This table contains 7 crystals of space group R32 that contain magnesium together with their volume per atom, lattice parameter c and formation energy, each calculated with PET-OMAD-S as implemented in UPET 0.3.1.

| crystal | volume per atom (Å³) | c (Å) | formation energy (eV/atom) |
|---|---|---|---|
| Mg6As2PBr3 | 25.2 | 16.26 | -0.78 |
| Mg6AsP2Br3 | 24.7 | 16.15 | -0.77 |
| Mg5Au | 19.7 | 14.79 | -0.19 |
| Mg5Ag | 20.4 | 14.95 | -0.06 |
| Mg5In | 22.2 | 15.55 | -0.06 |
| Mg5Pb | 23.2 | 15.72 | -0.04 |
| Sr5Mg | 46.0 | 19.65 | 0.04 |

Sr5Mg has the largest lattice parameter c of all entries, 19.65 Å, while Mg5Au has the smallest lattice parameter c, 14.79 Å. Sorted by volume per atom, the crystals appear in exactly the same order as when sorted by lattice parameter c.